**Calculated values of effective hole mass and formation energy, crystals of space group Pm**

Values of effective hole mass and formation energy were calculated for 9 crystals of space group Pm using PBEsol in CP2K and are tabulated here. Unlike the other columns, the mean atomic mass follows from the formula alone.

| crystal | mean atomic mass (u) | hole mass (mₑ) | formation energy (eV/atom) |
|---|---|---|---|
| ZnCd3Te2SeS | 96.11 | 0.14 | -0.4566 |
| Al6SbAsP4 | 40.21 | 0.30 | -0.4183 |
| Si2GeSnO8 | 31.29 | 1.52 | -2.0618 |
| ZrSi5N8 | 24.55 | 1.16 | -1.1322 |
| SiGeSn2O8 | 38.84 | 1.74 | -1.7577 |
| K2Y2SO3 | 42.01 | 0.69 | -2.5687 |
| Zn2Pb6Se5S3 | 116.56 | 0.42 | -0.5282 |
| HfSi4GeN8 | 33.97 | 1.24 | -1.0553 |
| ZrHf2GeO8 | 54.07 | 2.72 | -2.9267 |

The formation energy mostly decreases as the effective hole mass increases, with some exceptions. Compare SiGeSn2O8 and K2Y2SO3: the effective hole mass is 1.74 mₑ for SiGeSn2O8 and 0.69 mₑ for K2Y2SO3, so SiGeSn2O8 has the larger effective hole mass. Its formation energy is nevertheless higher, at -1.7577 eV/atom against -2.5687 eV/atom. Of the crystals listed, 4 contain oxygen. Their mean formation energy is -2.3287 eV/atom, while the others average -0.7181 eV/atom.